Here you will find calculated values of the band gaps for 7 crystals that contain sulfur. The calculations were done with TPSSh in VASP. The calculations use structures that had first been relaxed with r2SCAN. The column with the mean atomic mass is derived from the formula of each crystal rather than calculated.

| crystal | band gap (eV) | mean atomic mass (u) |
|---|---|---|
| CuCSN (P6_3mc) | 2.860 | 30 |
| Mg2AlAgS4 (I-42m) | 3.271 | 39 |
| CaMgAlAgS4 (I-4) | 3.082 | 41 |
| Ca2AlAgS4 (I-42m) | 2.875 | 43 |
| TiSnS4 (Imma) | 0.628 | 49 |
| TiSnS4 (P-4m2) | 1.030 | 49 |
| SnS2 (Fd-3m) | 1.960 | 61 |

Looking at the mean atomic mass and the band gap side by side, one tends to fall as the other rises. Compare CaMgAlAgS4 with CuCSN. Although CaMgAlAgS4 has the higher mean atomic mass (41 u, against 30 u for CuCSN), its band gap of 3.082 eV is larger than the 2.860 eV of CuCSN.